# Worked example: band gaps of crystals with the zinc-blende structure

Using Elk with WC, band gaps were computed for 12 crystals with the zinc-blende structure, and these values make up the table below. The crystal structures used here had previously been relaxed with r2SCAN. Mean atomic masses need no calculation of this kind, since they follow from the formula.

```
crystal  mean atomic mass (u)  band gap (eV)
HgTe                    164.1            0.0
InSb                    118.3            0.0
HgS                     116.3            0.0
CdSe                     95.7            0.4
SiSn                     73.4            0.4
ZnSe                     72.2            1.1
BSb                      66.3            0.7
CuCl                     49.5            0.5
GeC                      42.3            1.5
MgS                      28.2            3.3
BP                       20.9            1.2
SiC                      20.0            1.3
```

If the rows are compared pairwise, the one with the larger band gap usually has the lower mean atomic mass. ZnSe runs against this trend. Its band gap is larger than that of CuCl (1.1 eV against 0.5 eV), yet its mean atomic mass is higher (72.2 u against 49.5 u). With WC, calculated band gaps usually come out smaller than the measured values.